**Table of mean nearest-neighbour distance and surface energy for films with (10-10) faces**

Each of the 11 films with (10-10) faces in the table has its mean nearest-neighbour distance and surface energy listed, as calculated with PET-OMat-S in UPET 0.3.1.

```
crystal         crystal structure    film  mean nearest-neighbour distance (Å)  surface energy (J/m²)
LiC6(10-10)                P6/mmm  14.9 Å                               1.5314                    3.8
Ga5InN6(10-10)               P31m   9.7 Å                               1.9349                    1.6
Ti2CN(10-10)                P-3m1  10.4 Å                               2.1033                    2.2
LuF3(10-10)                 P-3m1  16.5 Å                               2.1777                    0.4
Ni(10-10)                     hcp   4.2 Å                               2.4058                    2.0
ZnSe(10-10)              wurtzite   7.0 Å                               2.4076                    0.3
CoCuSn2(10-10)              P-3m1   6.9 Å                               2.5378                    0.9
Al5Mo(10-10)               P6_322   4.2 Å                               2.6379                    1.8
Ir(10-10)                     hcp  14.1 Å                               2.6925                    2.2
Na3Sb(10-10)             P6_3/mmc   9.3 Å                               2.9922                    0.6
Hf(10-10)                     hcp  11.0 Å                               3.0881                    2.0
```

For the mean nearest-neighbour distance, the two ends of the table are LiC6(10-10) at 1.5314 Å and Hf(10-10) at 3.0881 Å. For these crystals, the mean nearest-neighbour distance and the surface energy show no evident connection. A close match in mean nearest-neighbour distance does not mean a close surface energy: Ni(10-10) (2.4058 Å, 2.0 J/m²) and ZnSe(10-10) (2.4076 Å, 0.3 J/m²) show this.